## Computed density and volume per atom of elemental crystals

Calculations with r2SCAN+SOC in VASP gave the density and volume per atom of 9 elemental crystals, which are listed in the table.

```
crystal        density (g/cm³)  volume per atom (Å³)
In (I4/mmm)               7.29                  26.1
Be (diamond)              1.00                  15.0
In (bcc)                  7.14                  26.7
Ga (diamond)              4.80                  24.1
Ge (diamond)              5.28                  22.8
Ge (P6_3/mmc)             5.28                  22.8
Pb (bcc)                 11.09                  31.0
Sn (bcc)                  7.25                  27.2
Gd (bcc)                  7.86                  33.2
```

Where the volume per atom was larger, the density was mostly higher too. Not every pair followed it. Ga had a larger volume per atom than Ge (diamond) (24.1 Å³ against 22.8 Å³), but a density of 4.80 g/cm³, which was lower than the 5.28 g/cm³ of Ge (diamond). To convert to g/cm³, the ratio of mean atomic mass (in u) to volume per atom (in Å³) was multiplied by 1.6605. This ratio is the density. The density was highest for Pb and lowest for Be, with values of 11.09 g/cm³ and 1.00 g/cm³.